Crystals of two elements: maximum zone-centre phonon frequency without LO shift, elastic constant C11, mean nearest-neighbour distance and bulk modulus

For 7 crystals of two elements, the maximum zone-centre phonon frequency without LO shift, elastic constant C11, mean nearest-neighbour distance and bulk modulus were calculated with bond-order in LAMMPS, and the results are collected in the table.

| crystal | max. phonon at Γ, no LO shift (cm⁻¹) | C11 (GPa) | mean nearest-neighbour distance (Å) | bulk modulus (GPa) |
|---|---|---|---|---|
| CdTe (zinc blende) | 184.46 | 51.97 | 2.8080 | 37.0 |
| CdTe (wurtzite) | 184.59 | 59.36 | 2.8077 | 37.0 |
| CdSe (zinc blende) | 226.50 | 70.57 | 2.6170 | 52.5 |
| ZnTe (wurtzite) | 241.73 | 87.87 | 2.6109 | 58.8 |
| ZnTe (zinc blende) | 241.28 | 78.29 | 2.6105 | 58.3 |
| GaAs (wurtzite) | 308.93 | 132.20 | 2.4526 | 75.2 |
| GaAs (zinc blende) | 305.46 | 118.21 | 2.4526 | 75.2 |

The order of the crystals by maximum zone-centre phonon frequency without LO shift matches their order by elastic constant C11 without exception. The highest elastic constant C11 in the table belongs to GaAs (wurtzite) (132.20 GPa), the lowest to CdTe (zinc blende) (51.97 GPa). On average, the elastic constant C11 is 60.63 GPa for the 3 crystals that contain cadmium and 104.14 GPa for the rest.